## Density and maximum zone-centre phonon frequency without LO shift of crystals of three elements

The table lists density and maximum zone-centre phonon frequency without LO shift for 6 crystals of three elements, calculated with MS2 in VASP 6.6.1.

```
crystal           density (g/cm³)  max. phonon at Γ, no LO shift (cm⁻¹)
Ag4Br3Cl (Pm-3m)            6.322                                 139.7
Ga2SbP (P-4m2)              5.043                                 363.9
KTlBr2 (P-3m1)              4.567                                 128.5
Rb2PtC2 (P-3m1)             4.900                                1829.3
GeSnO4 (Cmmm)               6.532                                 800.5
V2RuRe (Heusler)           12.050                                 333.8
```

Of all crystals here, V2RuRe has the highest density and KTlBr2 the lowest. The density does not follow the maximum zone-centre phonon frequency without LO shift in any clear way here.